Results for crystals that contain manganese: net spin moment per atom and volume per atom

For 10 crystals that contain manganese, the net spin moment per atom and volume per atom were calculated with PBE+U, using VASP 6.6.1. The values are collected below.

```
crystal      structure  net moment per atom (μB)  volume per atom (Å³)
LiMnBiF6          P321                     0.556                 14.38
SrMn4O8           R-3m                     1.077                 14.40
Mn2AgO4         spinel                     1.000                 12.17
Gd2MnNiO6       P2_1/c                     1.900                 11.47
KNaMnF4         P4/mmm                     0.000                 16.25
Ba2MnO3           C2/c                     0.000                 18.47
Hf2MnTlF11        C2/m                     0.333                 16.63
NaTi3MnO8           Cm                     0.308                 11.57
Gd2Mn3Cu9P7         Pm                     0.464                 14.28
Cs2MnSe2O6        R-3m                     0.000                 19.04
```

Sorting by volume per atom roughly sorts by net spin moment per atom as well, but in the opposite direction. SrMn4O8 and NaTi3MnO8 go the other way. Although the volume per atom of SrMn4O8 is larger (14.40 Å³ versus 11.57 Å³), its net spin moment per atom of 1.077 μB is larger than the 0.308 μB found for NaTi3MnO8. A similar volume per atom does not mean a similar net spin moment per atom: Gd2MnNiO6 and NaTi3MnO8 have volumes per atom of 11.47 Å³ and 11.57 Å³ but net spin moments per atom of 1.900 μB and 0.308 μB.